Calculated with PET-OMat-S in UPET 0.3.1: mean nearest-neighbour distance, bulk modulus, shear modulus and Debye temperature for 13 crystals that contain molybdenum.

| crystal | structure | mean nearest-neighbour distance (Å) | bulk modulus (GPa) | shear modulus (GPa) | elastic Debye temperature (K) |
|---|---|---|---|---|---|
| Hf3W3Mo2N8 | Pm | 2.204 | 318.31 | 191.3 | 565.73 |
| HfTiV2Mo8 | Pmm2 | 2.737 | 189.60 | 46.7 | 299.01 |
| CrW2MoC4 | Cm | 2.149 | 344.33 | 239.5 | 691.78 |
| TaW2Mo2 | C2/m | 2.742 | 257.16 | 107.2 | 350.58 |
| NbWMo2 | Imm2 | 2.756 | 243.47 | 98.5 | 378.31 |
| CoMoSi2 | P4/mmm | 2.535 | 199.54 | 73.8 | 467.31 |
| Ta4WMo3N8 | C2/m | 2.205 | 342.72 | 208.1 | 605.29 |
| WMoSi2Ge2 | P4mm | 2.645 | 181.70 | 139.6 | 525.08 |
| Nb3MoO8 | Cmmm | 2.051 | 194.57 | 78.4 | 538.76 |
| AlNi2Cu2IrMo2 | Pmmm | 2.627 | 199.53 | 67.5 | 362.61 |
| TaMo2 | P4/mmm | 2.764 | 232.54 | 84.2 | 340.51 |
| Mo6SiGe | Pm-3 | 2.524 | 234.27 | 117.0 | 475.80 |
| Nb2Mo2Se3S3 | Pm | 2.477 | 73.16 | 43.5 | 327.18 |

Of all entries, CrW2MoC4 has the highest Debye temperature, 691.78 K, and HfTiV2Mo8 the lowest Debye temperature, 299.01 K. Debye temperature tends to be higher where shear modulus is higher. TaW2Mo2 and CoMoSi2 go against this: TaW2Mo2 has the higher shear modulus (107.2 GPa against 73.8 GPa) but the lower Debye temperature (350.58 K against 467.31 K). For the 6 crystals that contain tungsten, mean Debye temperature is 519.46 K. For all others it is 401.60 K.